### Elastic constant C12 and lattice parameter a of crystals with the rock-salt structure

The elastic constant C12 and lattice parameter a shown for these 10 crystals with the rock-salt structure are calculated values, obtained with SevenNet-0 in SevenNet 0.13.0.

| crystal | C12 (GPa) | a (Å) |
|---|---|---|
| TaC | 168.60 | 4.48 |
| NbGe | 70.14 | 5.21 |
| CuCl | 63.86 | 5.11 |
| YS | 42.68 | 5.54 |
| SmS | 35.35 | 5.67 |
| PbS | 19.13 | 6.01 |
| PbSe | 13.48 | 6.22 |
| BaTe | 11.27 | 7.08 |
| PbTe | 7.41 | 6.57 |
| RbCl | 5.24 | 6.71 |

Sorting the table by elastic constant C12 reveals a broad trend: crystals with a higher elastic constant C12 mostly have a smaller lattice parameter a. One pair that goes against it is NbGe and CuCl. Although NbGe has the higher elastic constant C12, 70.14 GPa compared with 63.86 GPa, its lattice parameter a of 5.21 Å is larger than the 5.11 Å of CuCl. At the top stands TaC, whose elastic constant C12 of 168.60 GPa is the highest in the table. At the other end lies RbCl, at 5.24 GPa.